### Point defects in crystals that contain lead: calculated change in volume per atom and distance to the site's neighbours

For 10 point defects in crystals that contain lead, the table gives the change in volume per atom and distance to the site's neighbours. These values come from calculations with rev-vdW-DF2, carried out in VASP.

| crystal | crystal structure | defect | change in volume (%) | mean distance to neighbours (Å) |
|---|---|---|---|---|
| SiPbSe3 | R3m | 25% Ga | -0.5 | 2.3171 |
| ZnPbS2 | P6_3mc | Ag-doped, cell of 32 atoms | -0.7 | 2.4141 |
| CdPbSeS | P3m1 | Ag-doped, cell of 36 atoms | -0.8 | 2.8304 |
| MgPb2O3 | P4mm | 16.7% As | -1.0 | 2.8879 |
| HgPbS2 | R3m | Au-doped, cell of 28 atoms | -1.2 | 2.5087 |
| MgPb3O4 | P4mm | Tl-doped, cell of 32 atoms | -1.5 | 2.4416 |
| SnPbSeS | P3m1 | P-doped, cell of 36 atoms | -2.1 | 2.7287 |
| Sn5PbO6 | P4mm | 20% Bi | -2.3 | 2.2786 |
| ZnPb2O3 | P4mm | 12.5% Tl | -3.2 | 2.5170 |
| PbO | P4/nmm | 25% Ag | -4.5 | 2.1360 |

The largest distance to the site's neighbours in the table belongs to MgPb2O3 with 16.7% As, at 2.8879 Å, and the smallest to PbO with 25% Ag, at 2.1360 Å. We see no systematic link between the distance to the site's neighbours and the change in volume per atom among these crystals. With distances to the site's neighbours of 2.5087 Å and 2.5170 Å, Au-doped HgPbS2 and ZnPb2O3 with 12.5% Tl are nearly level, whereas their changes in volume per atom of -1.2 % and -3.2 % are not.